The table below gathers 11 point defects in crystals that contain oxygen and gives their change in volume per atom and distance to the site's neighbours, all calculated with MACE-MPA-0+D3(BJ) in MACE 0.3.16.

```
crystal    crystal structure                      defect  change in volume (%)  mean distance to neighbours (Å)
Al2O3                   R-3c                    4.17% Br                   5.9                             2.27
ZrO2                P4_2/nmc  Na-doped, cell of 24 atoms                   1.1                             2.36
Nb2O5                   C2/c                     8.33% V                  -1.1                             1.94
CaMg4O5                 R-3m                       20% P                  14.7                             2.62
YGaO3                   Pnma  Al-doped, cell of 40 atoms                  -0.9                             1.94
Ba4Zr3O10             I4/mmm  Ca-doped, cell of 34 atoms                  -1.7                             2.78
SiO2                  P3_221                    4.17% Li                   1.2                             1.88
TiSiO4                  Cmmm                     12.5% F                   2.1                             2.06
LiTaO3                   R-3                       25% W                   0.5                             2.02
Te6Br2O11               Cmcm  Cl-doped, cell of 38 atoms                  -0.8                             3.53
HgPbO3                  R-3c                     8.33% N                  -0.4                             2.22
```

The distance to the site's neighbours spans a range from 1.88 Å for SiO2 with 4.17% Li up to 3.53 Å for Cl-doped Te6Br2O11. No consistent relation between the distance to the site's neighbours and the change in volume per atom emerges from these values.